This section reports the lattice parameter b, lattice parameter c and electron mean free path at 300 K of 8 crystals of space group Fmmm. The values were calculated with the unnamed plane-wave code, using PBEsol.

\begin{tabular}{lrrr}
\hline
crystal & b (Å) & c (Å) & electron mean free path at 300 K (nm) \\
\hline
TaW2Si6 & 7.91 & 13.66 & 12.87 \\
NbW2Si6 & 7.93 & 13.66 & 12.57 \\
VW2Si6 & 7.80 & 13.47 & 11.68 \\
HfTaSi & 8.74 & 9.03 & 5.37 \\
ZrMoSi & 8.34 & 9.00 & 3.17 \\
HfMoSi & 8.39 & 8.93 & 3.12 \\
TaNbSi & 8.68 & 8.68 & 5.00 \\
TiMoSi & 8.25 & 8.54 & 2.82 \\
\hline
\end{tabular}

The electron mean free paths at 300 K roughly follow the lattice parameters c, with the longer electron mean free paths at 300 K found mostly among the crystals of larger lattice parameter c. This does not hold for ZrMoSi compared with TaNbSi. With a larger lattice parameter c, 9.00 Å versus 8.68 Å, ZrMoSi nonetheless has a shorter electron mean free path at 300 K, 3.17 nm versus 5.00 nm. Of the crystals listed, TaW2Si6 has the longest electron mean free path at 300 K, 12.87 nm, and TiMoSi has the shortest electron mean free path at 300 K, 2.82 nm. In TiMoSi 2.82 nm, ZrMoSi 3.17 nm, HfMoSi 3.12 nm, where one element is exchanged for successive members of the same group, the electron mean free path at 300 K follows no consistent direction. The 3 crystals that contain tungsten have a mean electron mean free path at 300 K of 12.37 nm, against 3.90 nm for the rest.